We calculated the elastic constant C44 and shear modulus of 8 crystals of space group P3m1 with PET-OMAD-S in UPET 0.3.1. The table reports the results.

| crystal | C44 (GPa) | shear modulus (GPa) |
|---|---|---|
| Ge9Sn4C3 | 31.7 | 36.2 |
| HfTiRuN3 | 159.6 | 153.7 |
| BaGaSiH | 41.1 | 36.0 |
| Al5GaSb2As4 | 29.6 | 32.7 |
| Al3BAs2P2 | 37.4 | 44.0 |
| Al3Ga2BN6 | 97.0 | 73.6 |
| TaVWC3 | 199.4 | 153.9 |
| SiGe4Sn | 27.8 | 32.2 |

On the whole, the crystals with the higher elastic constant C44 are also those with the higher shear modulus. BaGaSiH and Ge9Sn4C3 form an exception. The elastic constant C44 of BaGaSiH (41.1 GPa) is higher than that of Ge9Sn4C3 (31.7 GPa). Even so, the shear modulus of BaGaSiH (36.0 GPa) is lower than that of Ge9Sn4C3 (36.2 GPa). The shear modulus is highest for TaVWC3 (153.9 GPa). It is lowest for SiGe4Sn (32.2 GPa).